For 6 crystals that contain calcium, density and mean nearest-neighbour distance were calculated with rigid-ion Morse using LAMMPS. The results are tabulated below.

\begin{tabular}{lrrr}
\hline
crystal & structure & density (g/cm³) & mean nearest-neighbour distance (Å) \\
\hline
CaO & rock salt & 3.4 & 2.3874 \\
CaMgO2 & Imma & 3.4 & 2.2375 \\
Ca3ZrSn2O9 & Cmmm & 4.9 & 2.1596 \\
CaZrO3 & Cm & 4.5 & 2.1175 \\
CaTi2ZnO6 & P4/mmm & 4.4 & 2.0729 \\
CaLi2SiO4 & I-42m & 2.9 & 1.8036 \\
\hline
\end{tabular}

Of the crystals listed, CaO has the largest mean nearest-neighbour distance (2.3874 Å) and CaLi2SiO4 the smallest mean nearest-neighbour distance (1.8036 Å). No clear link between the mean nearest-neighbour distance and the density appears here.